Computed values of lattice parameter c and density for crystals of the NiAs type that contain phosphorus

The table below contains 11 crystals of the NiAs type that contain phosphorus, together with their lattice parameter c and density as calculated in VASP with r2SCAN.

| crystal | c (Å) | density (g/cm³) |
|---|---|---|
| LaP | 7.415 | 4.930 |
| InP | 6.542 | 5.736 |
| WP | 6.426 | 12.342 |
| MoP | 6.400 | 7.286 |
| GaP | 6.037 | 4.955 |
| CrP | 5.946 | 5.654 |
| AlP | 5.708 | 3.021 |
| MnP | 5.399 | 5.088 |
| BP | 5.076 | 3.371 |
| FeP | 5.001 | 6.146 |
| CoP | 4.834 | 6.373 |

Within this table, the density and the lattice parameter c appear to be unrelated. The series CrP 5.654 g/cm³, MoP 7.286 g/cm³, WP 12.342 g/cm³ exchanges one element for the next heavier member of its group. At each step, the density becomes larger.